## Gap between filled and empty levels and defect formation energy of selenium vacancies in crystals that contain oxygen

Below are the gap between filled and empty levels and defect formation energy of 7 selenium vacancies in crystals that contain oxygen. None of these values is measured: each was calculated with PBEsol, using VASP 6.6.1.

```
crystal	crystal structure	defect	gap between filled and empty levels (eV)	defect formation energy (eV)
Bi2SeO2	I4/mmm	Se vacancy, cell of 24 atoms	0.00	2.624
SrTiSeO2	P4mm	Se vacancy, cell of 29 atoms	0.00	3.053
Na2SeO3	P321	Se vacancy, cell of 35 atoms	0.00	7.684
ZrSeO	P4/nmm	Se vacancy, cell of 23 atoms	0.00	2.739
La2SeO2	P-3m1	Se vacancy, cell of 29 atoms	0.04	4.583
ZnCr2Se2O2	Cm	Se vacancy (site 1 of 3), cell of 27 atoms	0.04	2.694
Mg3Zn3Se5O	R3	Se vacancy (site 2 of 3), cell of 23 atoms	1.67	3.112
```

The Se vacancy in Na2SeO3 has the highest defect formation energy in the table, at 7.684 eV, whereas the lowest defect formation energy belongs to the Se vacancy in Bi2SeO2, at 2.624 eV. No clear trend links the gap between filled and empty levels to the defect formation energy in these results. Each defect is neutral, and its energy is calculated with the pure elements as the source or sink of atoms.